Crystals that contain iron: volume per atom and maximum atomic spin moment

Calculated values of volume per atom and maximum atomic spin moment are given for 11 crystals that contain iron. The calculations used HSE06 in the unnamed plane-wave code. The mean atomic mass is not a calculated result but follows from the formula.

```
crystal         structure  mean atomic mass (u)  volume per atom (Å³)  max. spin moment of an atom (μB)
FeNi3          Cu3Au type                    58                11.261                               3.6
AlFe            CsCl type                    41                11.425                               1.0
AlFeCo2           Heusler                    50                11.482                               3.2
BaSr2Fe3O9          P-3m1                    42                11.604                               3.7
Fe7Ru               Fm-3m                    61                13.112                               3.3
FeNiPt2            P4/mmm                   126                13.780                               3.7
Fe2PtSn             F-43m                   106                15.229                               3.4
InFe2Pb              Imm2                   108                20.246                               3.0
FePb               P6/mmm                   132                21.570                               3.2
Ba2Fe2Se2Cl2O      I4/mmm                    70                22.531                               3.6
FeAg2GeSe4         Pmn2_1                    83                25.295                               3.6
```

The largest volume per atom belongs to FeAg2GeSe4 and the smallest volume per atom to FeNi3. On the whole, the volume per atom rises with the mean atomic mass.

FeNiPt2 and Ba2Fe2Se2Cl2O run against this: FeNiPt2 has the higher mean atomic mass (126 u against 70 u), yet its volume per atom is smaller, 13.780 Å³ against 22.531 Å³. Another exception is FeNi3. Although it has a higher mean atomic mass than BaSr2Fe3O9 (58 u compared with 42 u), its volume per atom of 11.261 Å³ is smaller than the 11.604 Å³ found for BaSr2Fe3O9.